# Table of band gap and volume per atom for crystals that contain chlorine

Below are the band gap and volume per atom of 16 crystals that contain chlorine. Each value was computed with PBE in Quantum ESPRESSO.

| crystal | structure | band gap (eV) | volume per atom (Å³) |
|---|---|---|---|
| Ca3Cu2Cl2O4 | I4/mmm | 0.00 | 14.898 |
| Cs3Tl2Cl5 | P4/mmm | 3.57 | 33.980 |
| Li6CoCl8 | Fm-3m | 0.00 | 18.172 |
| Cs2BrCl | P4mm | 4.42 | 39.586 |
| Ga2PCl | R-3m | 0.00 | 20.663 |
| BaHfNCl | R3m | 0.16 | 20.440 |
| Cs6IClO2 | P-6m2 | 1.70 | 41.234 |
| PbClF | P6_3/mmc | 3.53 | 21.942 |
| Zn2SnPCl3 | P4/mmm | 0.00 | 22.642 |
| Na4Br3Cl | Pm-3m | 4.25 | 26.533 |
| K3Mn2Cl7 | I4/mmm | 1.19 | 27.369 |
| CsRbMg2Cl6 | P-6m2 | 4.98 | 29.247 |
| Cu2ICl | Pmc2_1 | 0.81 | 23.813 |
| KPb2PCl2 | P-6m2 | 0.43 | 29.875 |
| CaCl2 | Pnnm | 5.34 | 28.984 |
| KSrCl3 | P4/mbm | 4.75 | 33.938 |

Crystals with a larger volume per atom tend to have a larger band gap. Cs6IClO2 and CaCl2 run against this tendency. Although the volume per atom of Cs6IClO2 is larger, 41.234 Å³ as against 28.984 Å³, its band gap (1.70 eV) is smaller than that of CaCl2 (5.34 eV). The tendency is also broken by KPb2PCl2 and PbClF. Although the volume per atom of KPb2PCl2 is larger, at 29.875 Å³ against 21.942 Å³, its band gap of 0.43 eV is smaller than the 3.53 eV of PbClF. Averaged over the 3 crystals that contain phosphorus, the band gap is 0.14 eV, compared with 2.67 eV for the rest.

With PBE, volumes tend to come out slightly too large, which makes the densities slightly too low.